## Results for films with (110) faces: electron affinity, band gap and ionisation energy

The table lists the electron affinity, band gap and ionisation energy of 9 films with (110) faces, calculated with LDA in GPAW. Before these calculations, the structures were relaxed with PBE.

| crystal | crystal structure | film | electron affinity (eV) | band gap (eV) | ionisation energy (eV) |
|---|---|---|---|---|---|
| SiO2(110) | rutile | 6.0 Å | 4.396 | 4.034 | 8.429 |
| AlN(110) | zinc blende | 9.3 Å | 3.366 | 2.589 | 5.955 |
| HfSiO4(110) | F-43m | 11.7 Å | 5.017 | 0.820 | 5.837 |
| InP(110) | zinc blende | 4.2 Å | 3.735 | 1.800 | 5.534 |
| AlAs(110) | – | 12 Å, As at the surface | 4.536 | 0.987 | 5.523 |
| SiC(110) | zinc blende | 18.6 Å, H-capped | 3.652 | 1.552 | 5.205 |
| YSc2AlN4(110) | – | 10 Å, Al at the surface | 4.644 | 0.329 | 4.973 |
| Na2Te(110) | antifluorite | 7.8 Å | 3.032 | 1.728 | 4.761 |
| GaSb(110) | zinc blende | 11.0 Å | 4.381 | 0.357 | 4.737 |

SiO2(110) had the largest band gap, at 4.034 eV, and YSc2AlN4(110) the smallest, at 0.329 eV. Crystals with a higher ionisation energy mostly had a larger band gap as well. An exception appeared between HfSiO4(110) and Na2Te(110). The ionisation energy was 5.837 eV for HfSiO4(110) and 4.761 eV for Na2Te(110), but the band gap was 0.820 eV and 1.728 eV, so the band gap of HfSiO4(110) was smaller.